**Computed minimum direct gaps for crystals of space group C2/m**

Here we summarize HSE06@PBE calculations in GPAW of the minimum direct gaps for 16 crystals of space group C2/m. Before these calculations, all structures had been relaxed with PBEsol. Only the mean atomic mass is not a calculated result. It is obtained from the chemical formula.

| crystal | mean atomic mass (u) | minimum direct gap (eV) |
|---|---|---|
| CdPb5Se6 | 135.19 | 1.069 |
| Tl2TeO3 | 97.39 | 3.164 |
| MoPb2O5 | 73.79 | 4.200 |
| ZrHf2GeO8 | 54.07 | 3.506 |
| InSbOF5 | 43.45 | 1.790 |
| SiGe3Sn2N8 | 42.53 | 2.116 |
| Sr2CN2Cl2 | 40.88 | 5.997 |
| BaCa3O4 | 40.20 | 4.817 |
| Na2CaSnO4 | 33.60 | 3.776 |
| K3GaO3 | 33.57 | 4.440 |
| LiNbO3 | 29.57 | 5.703 |
| Al6GaInN8 | 28.66 | 4.421 |
| Mg3CdF8 | 28.11 | 7.478 |
| Si3SnO8 | 27.58 | 5.366 |
| SiO2 | 20.03 | 7.863 |
| Si3CO8 | 18.69 | 5.145 |

Crystals with a larger minimum direct gap mostly have a lower mean atomic mass, though the trend is not strict. Compare Sr2CN2Cl2 and Al6GaInN8. The minimum direct gap is larger for Sr2CN2Cl2 (5.997 eV against 4.421 eV), but the mean atomic mass of Sr2CN2Cl2 is higher (40.88 u against 28.66 u), contrary to the trend. The minimum direct gap spans from 1.069 eV for CdPb5Se6 to 7.863 eV for SiO2.